### Values of minimum optical phonon frequency, bulk modulus and density for crystals of space group Pmmm

We calculated minimum optical phonon frequency, bulk modulus and density for 10 crystals of space group Pmmm. The method was MACE-MPA-0 and the program was MACE 0.3.16. The results are collected in the table below.

```
crystal,min. optical phonon at Γ (cm⁻¹),bulk modulus (GPa),density (g/cm³)
Co2Ni4PdPt,103,202.64,11.1
Nb3Al5,132,154.98,5.2
Ga2Fe3Ag3,68,103.16,8.7
Co3Cu,131,181.32,8.9
AlCu2Au,103,123.76,10.3
Ga2Co3Ag3,60,91.94,9.0
VMoB4,165,329.77,6.3
Al7Pt,58,102.95,5.0
Ni2PdPt,91,198.67,13.1
ScZrGa2,96,90.79,6.1
```

On the whole, a higher minimum optical phonon frequency goes with a higher bulk modulus in this table. A few crystals may not follow this. Nb3Al5 and Co2Ni4PdPt go against this tendency. Nb3Al5 has the higher minimum optical phonon frequency of the two (132 cm⁻¹ and 103 cm⁻¹), but its bulk modulus of 154.98 GPa is lower than that of Co2Ni4PdPt, which is 202.64 GPa. AlCu2Au and Ni2PdPt also go against the tendency. With 103 cm⁻¹, the minimum optical phonon frequency of AlCu2Au is higher than the 91 cm⁻¹ of Ni2PdPt. Its bulk modulus, however, is lower, at 123.76 GPa compared with 198.67 GPa. The highest bulk modulus in this set belongs to VMoB4, and the lowest bulk modulus belongs to ScZrGa2. Their values are 329.77 GPa and 90.79 GPa. For the bulk modulus, a mean of 95.30 GPa holds for the 3 crystals that contain gallium, and a mean of 184.87 GPa for the others.